Mean nearest-neighbour distance, minimum optical phonon frequency and Poisson's ratio for crystals of space group P4_2/mnm

This table holds 7 crystals of space group P4_2/mnm. Its columns give the mean nearest-neighbour distance, minimum optical phonon frequency and Poisson's ratio. All values came from SevenNet-0 calculations in SevenNet.

| crystal | mean nearest-neighbour distance (Å) | min. optical phonon at Γ (cm⁻¹) | Poisson's ratio |
|---|---|---|---|
| SiO2 | 1.78 | 251.96 | 0.2263 |
| GeO2 | 1.90 | 160.03 | 0.2540 |
| TiO2 | 1.96 | -84.83 | 0.3036 |
| Li3AgO3 | 1.96 | 71.77 | 0.2971 |
| CaTa2O6 | 2.04 | 31.56 | 0.3198 |
| SnO2 | 2.09 | 109.92 | 0.3002 |
| ZrO2 | 2.13 | 99.93 | 0.3121 |

CaTa2O6 had the highest Poisson's ratio in the table, 0.3198. SiO2 had the lowest, 0.2263. Mean nearest-neighbour distance and Poisson's ratio tended to rise together. A larger mean nearest-neighbour distance usually came with a higher Poisson's ratio. An exception appeared with SnO2. Its mean nearest-neighbour distance of 2.09 Å exceeded the 1.96 Å of TiO2. Its Poisson's ratio of 0.3002 was nonetheless lower than that of TiO2, which was 0.3036. Consider SiO2 0.2263, GeO2 0.2540, SnO2 0.3002. Only one element changed, moving down a group. The Poisson's ratio increased every time.

The table listed imaginary frequencies as negative numbers. So each negative entry pointed to an instability. The structure was not stable in this form.